The table below lists the maximum zone-centre phonon frequency without LO shift, bulk modulus, Young's modulus and volume per atom of 17 crystals that contain titanium, as calculated with rigid-ion Morse in LAMMPS 22 Jul 2025.

| crystal | structure | max. phonon at Γ, no LO shift (cm⁻¹) | bulk modulus (GPa) | Young's modulus (GPa) | volume per atom (Å³) |
|---|---|---|---|---|---|
| BaTiO3 | cubic perovskite | 643.61 | 162.8 | 223.17 | 12.8 |
| SrTiO3 | cubic perovskite | 689.10 | 169.0 | 242.86 | 12.1 |
| Sr2TiO4 | I4/mmm | 690.93 | 118.1 | 149.47 | 13.8 |
| BaSr2Ti3O9 | Cmmm | 724.66 | 166.5 | 233.45 | 12.3 |
| CaTiO3 | cubic perovskite | 751.65 | 178.0 | 263.38 | 11.4 |
| Ba2SrTi3O9 | P-3m1 | 759.93 | 164.4 | 227.31 | 12.6 |
| Ba2CaTi3O9 | P4/mmm | 769.97 | 166.2 | 227.52 | 12.4 |
| ZrTiNi2O6 | R3 | 799.72 | 163.6 | 192.65 | 11.0 |
| BaTiAl2O6 | P2_1/m | 843.65 | 80.0 | 109.36 | 12.9 |
| BaSc2TiO6 | Imm2 | 871.50 | 136.7 | 159.01 | 12.9 |
| Ti2Sn3O10 | P4_2/mnm | 871.81 | 219.0 | 310.12 | 11.3 |
| TiSiSn2O8 | P-1 | 906.74 | 235.7 | 316.63 | 10.6 |
| TiGe2SnO8 | Cmm2 | 926.96 | 249.0 | 359.90 | 10.3 |
| TiSi2GeO8 | Pm | 979.01 | 280.4 | 346.52 | 9.1 |
| Sr3ZrTi2O9 | P4/mmm | 1021.15 | 172.7 | 254.48 | 12.9 |
| TiSiO4 | C222_1 | 1057.47 | 7.7 | 36.28 | 18.9 |
| Mg2ZrTiO6 | P4/mmm | 1073.48 | 176.3 | 237.54 | 12.7 |

A higher bulk modulus is usually accompanied by a higher Young's modulus in this table. An exception is ZrTiNi2O6 compared with BaTiO3. Its bulk modulus is higher: 163.6 GPa versus 162.8 GPa. Its Young's modulus is lower: 192.65 GPa versus 223.17 GPa.